Here are the calculated gap between filled and empty levels and change in volume per atom for 11 thallium-doped crystals, obtained with PBE in VASP 6.6.1.

```
crystal,crystal structure,defect,gap between filled and empty levels (eV),change in volume (%)
AlInCdO4,Imma,"Tl-doped, cell of 28 atoms",0.000,1.5
CdAl2O4,spinel,"Tl-doped, cell of 28 atoms",0.000,2.0
ZnCdTe2,P3m1,"Tl-doped, cell of 36 atoms",0.000,1.5
Lu2CdS4,spinel,"Tl-doped, cell of 28 atoms",0.000,1.7
Al2HgS4,spinel,"Tl-doped, cell of 28 atoms",0.000,1.9
LiCdPO4,C2,"Tl-doped, +1.6% biaxial strain in the (110) plane, cell of 35 atoms",0.228,1.4
Cs2TeCl6,Fm-3m,"Tl-doped, cell of 36 atoms",2.733,-1.6
Rb2CaSnCl6,R3,"Tl-doped, cell of 30 atoms",3.488,-0.1
K2TiF6,P-3m1,"Tl-doped, cell of 27 atoms",3.989,2.2
CsKF2,P4/mmm,"Tl-doped, cell of 32 atoms",4.529,-1.7
Rb2KGaF6,Fm-3m,"Tl-doped, cell of 40 atoms",4.718,2.0
```

Sorting by gap between filled and empty levels does not sort the change in volume per atom in any recognizable way. Averaged over the 3 crystals that contain fluorine, the gap between filled and empty levels is 4.412 eV, against 0.806 eV for the rest.